Computed phonon-limited resistivity at 300 K, basal-plane product of resistivity and mean free path and density for a set of crystals that contain rhodium

In this example, 12 crystals that contain rhodium are compared. Their phonon-limited resistivity at 300 K, basal-plane product of resistivity and mean free path and density were calculated with PBEsol, using the unnamed plane-wave code.

| crystal | structure | resistivity from phonons at 300 K (μΩ cm) | basal-plane product of resistivity and mean free path (×10⁻¹⁶ Ω m²) | density (g/cm³) |
|---|---|---|---|---|
| AlRh2W | P4/mmm | 8 | 13.426 | 12.6 |
| NbRh | NiAs type | 30 | 8.837 | 9.3 |
| Al3NiRhRu | P4mm | 8 | 13.847 | 7.5 |
| BaRh2P2 | I4/mmm | 32 | 12.663 | 7.0 |
| PtRh | P4/mmm | 6 | 3.271 | 17.4 |
| TaAlCoRh | P4mm | 18 | 8.952 | 11.5 |
| RhRu | P4/nmm | 8 | 3.709 | 12.6 |
| NbPtRh2 | P4/mmm | 16 | 9.498 | 14.1 |
| YRh2Si2 | I4/mmm | 17 | 18.850 | 7.3 |
| AgRh2Ru | P3m1 | 19 | 5.412 | 12.1 |
| NiRhRu2 | P3m1 | 12 | 5.405 | 11.8 |
| PtRhRu2 | I4/mmm | 8 | 3.918 | 15.1 |

The lowest density in this set, 7.0 g/cm³, belongs to BaRh2P2, and the highest density, 17.4 g/cm³, belongs to PtRh. A higher density mostly goes with a smaller basal-plane product of resistivity and mean free path in this table, but not in every case.

An exception to this tendency is formed by AlRh2W and NbRh. The density of AlRh2W is higher (12.6 g/cm³ against 9.3 g/cm³), yet its basal-plane product of resistivity and mean free path (13.426 ×10⁻¹⁶ Ω m²) is larger than that of NbRh (8.837 ×10⁻¹⁶ Ω m²). A second case of this kind is given by NbPtRh2 and NiRhRu2. The density is 14.1 g/cm³ for NbPtRh2 and 11.8 g/cm³ for NiRhRu2, so it is higher for NbPtRh2. The basal-plane product of resistivity and mean free path, however, is 9.498 ×10⁻¹⁶ Ω m² for NbPtRh2 and 5.405 ×10⁻¹⁶ Ω m² for NiRhRu2, which means that it is larger for NbPtRh2. A mean density of 15.5 g/cm³ is found for the 3 crystals that contain platinum, and one of 10.2 g/cm³ for all the others.